For 7 crystals of three elements, the band gap, effective electron mass and effective hole mass were computed with VASP using rSCAN. The values are collected in the table below. The structures used here are those obtained from a preceding relaxation with r2SCAN+D3(BJ).

```
crystal    structure  band gap (eV)  electron mass (mₑ)  hole mass (mₑ)
MgSn5O6           Pm           0.77                 0.5           0.860
Sb4Se3S3      P2_1/m           1.00                 0.3           0.836
Sb6Te7Se2       C2/m           0.33                 0.1           0.112
Bi6Te7Se2       C2/m           0.73                 0.1           0.204
Hf2SnS6         C2/m           1.02                 0.6           0.927
Hf2TiS6         C2/m           0.68                 0.7           0.687
Hf3Se5S           R3           0.90                 0.5           0.346
```

At the upper end of the band gap values stands Hf2SnS6 with 1.02 eV. The lower end is held by Sb6Te7Se2, with 0.33 eV. Broadly speaking, effective hole mass and band gap move together: the crystals whose effective hole mass is larger mostly show a larger band gap. The tendency is not without exceptions. Thus MgSn5O6 has a larger effective hole mass than Sb4Se3S3 (0.860 mₑ against 0.836 mₑ), yet its band gap is smaller: 0.77 eV compared with 1.00 eV. The 4 crystals that contain sulfur have a mean band gap of 0.90 eV, compared with 0.61 eV for the rest.